Films with (001) faces that contain carbon: calculated surface energy, mean nearest-neighbour distance and density of states near the Fermi level

This table lists 10 films with (001) faces that contain carbon together with their surface energy, mean nearest-neighbour distance and density of states near the Fermi level, each computed with PBEsol as implemented in VASP.

| crystal | crystal structure | film | surface energy (J/m²) | mean nearest-neighbour distance (Å) | DOS within 0.2 eV of the Fermi level (states/eV per atom) |
|---|---|---|---|---|---|
| Nb3CN2(001) | Immm | 14.1 Å | 2.1 | 2.1440 | 0.475 |
| HfC(001) | rock salt | 18.4 Å | 2.0 | 2.2652 | 0.117 |
| NbC(001) | rock salt | 11.1 Å | 1.7 | 2.1662 | 0.359 |
| LaC2(001) | I4/mmm | 9.8 Å | 0.9 | 1.7078 | 0.399 |
| Ti3CN2(001) | I4/mmm | 19.1 Å | 1.3 | 2.0879 | 0.345 |
| ZrTa2C3(001) | I4/mmm | 6.8 Å | 1.9 | 2.1874 | 0.252 |
| Ta2C(001) | Pbcn | 10.7 Å | 3.9 | 2.1249 | 0.509 |
| Hf3C2N(001) | I4/mmm | 6.9 Å | 2.1 | 2.2272 | 0.210 |
| Hf2TiC3(001) | Immm | 9.6 Å | 3.8 | 2.1585 | 0.258 |
| Mo2C(001) | Pbcn | 10.4 Å | 3.6 | 2.0696 | 0.719 |

The mean nearest-neighbour distance is largest for HfC(001), at 2.2652 Å, and smallest for LaC2(001), at 1.7078 Å. A higher density of states near the Fermi level is, for the most part, accompanied by a smaller mean nearest-neighbour distance. One exception is Nb3CN2(001) relative to Ti3CN2(001). The density of states near the Fermi level is 0.475 states/eV per atom for Nb3CN2(001) and 0.345 states/eV per atom for Ti3CN2(001), but the mean nearest-neighbour distance of Nb3CN2(001), 2.1440 Å, is larger than the 2.0879 Å of Ti3CN2(001).